Electron affinity and ionisation energy for a set of single layers

The table below lists the electron affinity and ionisation energy of 9 single layers, all calculated with r2SCAN in VASP. The crystal structures were relaxed beforehand with LDA.

```
crystal     electron affinity (eV)  ionisation energy (eV)
ZrHfBr2N2                    4.336                    6.48
GaIn3Se3S                    4.289                    6.15
Cd2SeS                       4.286                    5.13
Sb2Se3                       4.214                    5.25
Sb2Te2S                      4.156                    4.90
MnSnP2Se6                    3.958                    5.11
Sb2Te3                       3.938                    4.88
MnSnP2Se5S                   3.916                    5.10
Pb2SeS                       2.694                    4.38
```

On the whole, a higher ionisation energy goes along with a larger electron affinity in this set. The trend breaks for Sb2Se3 relative to Cd2SeS, where a higher ionisation energy (5.25 eV rather than 5.13 eV) comes with an electron affinity that is smaller, namely 4.214 eV rather than 4.286 eV. The electron affinity spans from 2.694 eV for Pb2SeS up to 4.336 eV for ZrHfBr2N2.